For 7 crystals that contain gold, we calculated the density and elastic constant C13 with PET-OMat-S, using UPET, and gathered the results in the table. The mean atomic mass is simply worked out from the formula, not calculated like the other properties.

| crystal | structure | mean atomic mass (u) | density (g/cm³) | C13 (GPa) |
|---|---|---|---|---|
| AlAu5 | R32 | 168.6 | 16.04 | 118 |
| ZrMnInAu | P4mm | 114.5 | 9.84 | 83 |
| InAu2PdSb | P3m1 | 147.4 | 10.93 | 78 |
| NiAuSn2 | P3m1 | 123.3 | 10.11 | 71 |
| CuAuBiSb | P3m1 | 147.8 | 10.61 | 56 |
| LaZnAuSb2 | P3m1 | 129.0 | 7.52 | 34 |
| AlAuTe2 | P3m1 | 119.8 | 6.29 | 22 |

A higher density mostly comes with a higher elastic constant C13. Not every crystal fits. CuAuBiSb has a density of 10.61 g/cm³ and ZrMnInAu one of 9.84 g/cm³, so the density of CuAuBiSb is higher. Yet the elastic constant C13 of CuAuBiSb is lower: 56 GPa against 83 GPa. No crystal in the table exceeds the elastic constant C13 of AlAu5, at 118 GPa, and none falls below that of AlAuTe2, at 22 GPa.